### Crystals of space group P-6m2: density, elastic constant C33, formation energy and shear modulus

The table lists density, elastic constant C33, formation energy and shear modulus for 16 crystals of space group P-6m2. All values were calculated with PET-OMat-S in UPET.

```json
[
  {"crystal": "Ta6AlSiC4", "density (g/cm³)": 12.480, "C33 (GPa)": 381.6, "formation energy (eV/atom)": -0.59, "shear modulus (GPa)": 138},
  {"crystal": "Cr3In2Fe3", "density (g/cm³)": 8.198, "C33 (GPa)": 219.4, "formation energy (eV/atom)": 0.30, "shear modulus (GPa)": 60},
  {"crystal": "TaNb4P5", "density (g/cm³)": 7.272, "C33 (GPa)": 436.8, "formation energy (eV/atom)": -0.98, "shear modulus (GPa)": 118},
  {"crystal": "TaCr5N6", "density (g/cm³)": 8.439, "C33 (GPa)": 857.5, "formation energy (eV/atom)": -0.62, "shear modulus (GPa)": 179},
  {"crystal": "MgNi4Ge", "density (g/cm³)": 7.577, "C33 (GPa)": 297.5, "formation energy (eV/atom)": -0.17, "shear modulus (GPa)": 38},
  {"crystal": "Al3Rh", "density (g/cm³)": 4.912, "C33 (GPa)": 210.9, "formation energy (eV/atom)": -0.37, "shear modulus (GPa)": 18},
  {"crystal": "AlCo6W", "density (g/cm³)": 10.251, "C33 (GPa)": 369.2, "formation energy (eV/atom)": -0.12, "shear modulus (GPa)": 89},
  {"crystal": "CrMoB4", "density (g/cm³)": 6.190, "C33 (GPa)": 624.6, "formation energy (eV/atom)": -0.41, "shear modulus (GPa)": 222},
  {"crystal": "CuAgSn2", "density (g/cm³)": 7.804, "C33 (GPa)": 92.3, "formation energy (eV/atom)": 0.01, "shear modulus (GPa)": 16},
  {"crystal": "Zr2TaNbN4", "density (g/cm³)": 9.336, "C33 (GPa)": 514.7, "formation energy (eV/atom)": -1.43, "shear modulus (GPa)": 147},
  {"crystal": "TiTa2Nb2N5", "density (g/cm³)": 10.233, "C33 (GPa)": 737.3, "formation energy (eV/atom)": -1.26, "shear modulus (GPa)": 206},
  {"crystal": "Co2PI", "density (g/cm³)": 7.192, "C33 (GPa)": 165.8, "formation energy (eV/atom)": 0.00, "shear modulus (GPa)": 21},
  {"crystal": "MnFe4CoPt2", "density (g/cm³)": 11.833, "C33 (GPa)": 369.2, "formation energy (eV/atom)": 0.02, "shear modulus (GPa)": 57},
  {"crystal": "Al9CdCoMo", "density (g/cm³)": 4.215, "C33 (GPa)": 51.9, "formation energy (eV/atom)": -0.08, "shear modulus (GPa)": 18},
  {"crystal": "TaNbGa2N4", "density (g/cm³)": 9.423, "C33 (GPa)": 566.0, "formation energy (eV/atom)": -0.54, "shear modulus (GPa)": 169},
  {"crystal": "Cr4AlGeC2", "density (g/cm³)": 6.161, "C33 (GPa)": 295.1, "formation energy (eV/atom)": -0.16, "shear modulus (GPa)": 96}
]
```

CrMoB4 has the highest shear modulus in the table, 222 GPa. The lowest shear modulus belongs to CuAgSn2, with 16 GPa. Sorted by elastic constant C33, the crystals show a mostly rising shear modulus. A crystal with a higher elastic constant C33 usually has a higher shear modulus. MnFe4CoPt2 and Cr4AlGeC2 break the trend. The elastic constant C33 is higher for MnFe4CoPt2 (369.2 GPa) than for Cr4AlGeC2 (295.1 GPa). The shear modulus is lower for MnFe4CoPt2 (57 GPa) than for Cr4AlGeC2 (96 GPa). For the 4 crystals that contain nitrogen, the shear modulus averages 175 GPa. For the remaining crystals it averages 74 GPa. Whether all these crystals can be made is not shown by this kind of calculation. Some are known only on paper.